### Log entry: band gaps of crystals of three elements

For 10 crystals of three elements I ran r2SCAN calculations in VASP to get the band gaps. The values are in the table. Mean atomic masses follow from the formulas alone.

| crystal | mean atomic mass (u) | band gap (eV) |
|---|---|---|
| KSbF6 (P4_2/mcm) | 34.36 | 6.10 |
| Mg3ZnS4 (I-42m) | 33.32 | 3.71 |
| Si3C3N8 (P-6) | 16.60 | 2.67 |
| Ga2PN (I-42d) | 46.11 | 1.75 |
| KScS2 (P4/nmm) | 37.04 | 0.84 |
| Ga5CuSe8 (P-42m) | 74.57 | 0.80 |
| B4Bi3P (I-42m) | 87.64 | 0.64 |
| LuYAs2 (R-3m) | 103.43 | 0.00 |
| V2AlC (P6_3/mmc) | 35.22 | 0.00 |
| CsPdSe3 (I4/mmm) | 95.25 | 0.00 |

As a rough rule, a larger band gap comes with a lower mean atomic mass in these crystals. One exception is Ga5CuSe8: its band gap is larger than that of V2AlC (0.80 eV against 0.00 eV), yet its mean atomic mass is higher (74.57 u against 35.22 u).